For 10 crystals that contain silicon, the volume per atom and density were calculated with PET-OMAD-S using UPET. The results are collected in the following table. The column for mean atomic mass requires no calculation, since it is determined by the chemical formula.

```
crystal      structure  volume per atom (Å³)  density (g/cm³)  mean atomic mass (u)
HfSiO4          I4_1md                 10.12              7.4                  45.1
SiGe3Sn2N8          Pm                 13.36              5.3                  42.5
ZrTaSiC            R3m                 14.67              8.8                  78.1
HfSiGe2N4O2         P1                 14.71              5.0                  44.0
Pd2SiGe         Pmn2_1                 15.16              8.6                  78.4
Si4C              C2/m                 16.06              2.6                  24.9
Si2Ge3Sn2C         R3m                 21.34              5.1                  65.4
SiGeC4N8         P-43m                 22.18              1.4                  18.6
Si5Sn3              Pm                 24.89              4.1                  62.1
La2Y2Si3         P-6m2                 30.50              4.2                  77.1
```

Of all crystals listed, ZrTaSiC shows the highest density (8.8 g/cm³). At the other end of the range stands SiGeC4N8, with 1.4 g/cm³. The volume per atom and the density show a broad tendency to run in opposite directions. Crystals with a larger volume per atom mostly have a lower density.

A counterexample is provided by ZrTaSiC and HfSiO4. The former has the larger volume per atom, 14.67 Å³ as opposed to 10.12 Å³, but the higher density, 8.8 g/cm³ as opposed to 7.4 g/cm³. ZrTaSiC is denser than HfSiO4 even though its volume per atom is larger. The reason is that its atoms are heavier on average, 78.1 u against 45.1 u, and density is the mean atomic mass divided by the volume per atom. With a volume per atom of 14.67 Å³, ZrTaSiC is nearly matched by HfSiGe2N4O2 (14.71 Å³) in this respect, yet the density differs markedly, being 8.8 g/cm³ for ZrTaSiC and 5.0 g/cm³ for HfSiGe2N4O2.